## Elemental crystals: volume per atom, density and band gap

Below are 8 elemental crystals with their volume per atom, density and band gap. The values come from GFN1-xTB calculations in tblite.

| crystal | structure | volume per atom (Å³) | density (g/cm³) | band gap (eV) |
|---|---|---|---|---|
| C | P4_32_12 | 5.425 | 3.676 | 6.29 |
| C | Cmcm | 6.023 | 3.312 | 6.08 |
| C | diamond | 5.566 | 3.583 | 6.04 |
| C | R-3 | 5.413 | 3.684 | 4.50 |
| Ge | diamond | 24.380 | 4.947 | 0.00 |
| Ge | Ia-3 | 22.567 | 5.344 | 0.00 |
| Ge | hcp | 18.363 | 6.568 | 0.00 |
| Ge | Pm-3m | 19.815 | 6.087 | 0.00 |

Where the band gap is larger, the density is mostly lower. Compare C (P4_32_12) with C (Cmcm): the band gap is 6.29 eV and 6.08 eV respectively, so C (P4_32_12) has the larger band gap, yet its density is higher (3.676 g/cm³ against 3.312 g/cm³). Splitting the table, the 4 crystals that contain carbon average 5.73 eV in band gap, while the others average 0.00 eV.